# Table of band gap and electron affinity for a set of films that contain oxygen

We ran HSE06@PBE calculations in GPAW for 18 films that contain oxygen. The table gives the resulting band gap and electron affinity for each of them. We took structures that had already been relaxed with PBE.

```
crystal          crystal structure                   film  band gap (eV)  electron affinity (eV)
CsClO3(100)                 Pmn2_1                 13.1 Å            6.6                    0.82
ZrHfO4(010)                   Pmmn                  7.2 Å            5.5                    1.70
SiO2(001)                        –  7 Å, O at the surface            5.5                    4.03
PbCO3(001)                    Pnma                  8.6 Å            5.0                    2.34
CsLiTeO4(100)                  I-4                  6.0 Å            4.9                    2.74
Zr2SiSnO8(100)               I-4m2                 10.2 Å            4.3                    3.82
LuYO3(11-20)                  P3m1                  3.6 Å            4.3                    1.73
Mg3ZnO4(100)                I4/mmm                  8.5 Å            4.0                    2.24
Li2WGeO6(11-20)                R-3                 10.1 Å            3.9                    3.97
LiNO2(010)                    Imm2                 12.9 Å            3.8                    4.50
Ta2O5(010)                    Pmmn                  6.6 Å            3.7                    3.10
AlBiO3(11-20)                  R3c                  5.4 Å            3.7                    2.43
BaHgO2(11-20)                 R-3m                  8.4 Å            3.7                    1.73
Cd2As2O7(110)                 C2/m                  5.6 Å            3.6                    5.20
SiGeN2O(010)                    Cc                  8.5 Å            3.6                    3.87
GeSnO4(010)                 P2_1/c                  4.7 Å            3.5                    6.06
MgZnCdO3(11-20)               P3m1                  6.7 Å            2.8                    4.13
GeO2(001)                   rutile                  7.3 Å            2.0                    6.49
```

The electron affinity spans from 0.82 eV for CsClO3(100) up to 6.49 eV for GeO2(001). On the whole, the band gap and the electron affinity run against each other: where the band gap is larger, the electron affinity tends to be smaller. An exception to this trend shows up with SiO2(001) and BaHgO2(11-20). Although SiO2(001) has the larger band gap of the two (5.5 eV against 3.7 eV), its electron affinity is larger, at 4.03 eV against 1.73 eV.